For 20 crystals of space group P1, we calculated the formation energy, mean nearest-neighbour distance and density with PBEsol, using the unnamed plane-wave code, and the results are collected in the table below. The column for mean atomic mass is derived from each formula and does not depend on the calculations.

```
crystal         formation energy (eV/atom)  mean nearest-neighbour distance (Å)  density (g/cm³)  mean atomic mass (u)
ZnBe2Cd3O6                         -1.5749                                1.811             6.16                    43
Sc2AlGa4InO12                      -2.3931                                1.879             5.11                    35
Ta3NbO10                           -2.8402                                1.885             7.88                    57
TaSbO5                             -2.0707                                1.927             6.60                    55
Ge3Se5O                            -0.3598                                2.191             4.76                    70
In4B2As5P                           0.0060                                2.234             5.57                    74
Ge2Se3S                            -0.2536                                2.312             4.09                    69
Cd2SiGeAsP3                        -0.1338                                2.348             4.62                    62
TaNbS5                             -0.7594                                2.376             4.59                    62
Al3Ga3As4P2                        -0.4117                                2.394             4.12                    54
Si8GeSn3                            0.0798                                2.407             3.87                    54
Zn6Te2Se3S                         -0.4369                                2.458             5.96                    76
TaNbSe5                            -0.4779                                2.503             6.11                    96
CoCuAgRh                            0.2469                                2.514            10.49                    83
Zn4Cd8Te4Se5S3                     -0.5216                                2.516             5.53                    90
In2Se2S                            -0.5163                                2.522             5.08                    84
ZnCdHgTe3                          -0.3036                                2.689             6.59                   127
Sc2GeTe2Se2                        -0.9589                                2.703             5.39                    82
HfZn3AlGa2                         -0.1780                                2.737             7.35                    77
Ge2PbTe2Se                         -0.2064                                2.749             6.90                   114
```

As a rule, though not without exceptions, a larger mean nearest-neighbour distance goes along with a higher mean atomic mass in this set. The trend does not hold for Si8GeSn3 and Ge3Se5O. Although the mean nearest-neighbour distance of Si8GeSn3, 2.407 Å, is larger than that of Ge3Se5O, 2.191 Å, its mean atomic mass is lower, at 54 u against 70 u. The same kind of exception also appears for HfZn3AlGa2 and TaNbSe5, where the larger mean nearest-neighbour distance belongs to HfZn3AlGa2 (2.737 Å against 2.503 Å) and yet the mean atomic mass of HfZn3AlGa2 is lower, at 77 u compared with 96 u for TaNbSe5. The largest mean nearest-neighbour distance in the table belongs to Ge2PbTe2Se (2.749 Å), and the smallest belongs to ZnBe2Cd3O6 (1.811 Å). With an almost equal mean nearest-neighbour distance, 2.737 Å for HfZn3AlGa2 and 2.749 Å for Ge2PbTe2Se, the two crystals still differ clearly in their mean atomic mass: 77 u against 114 u.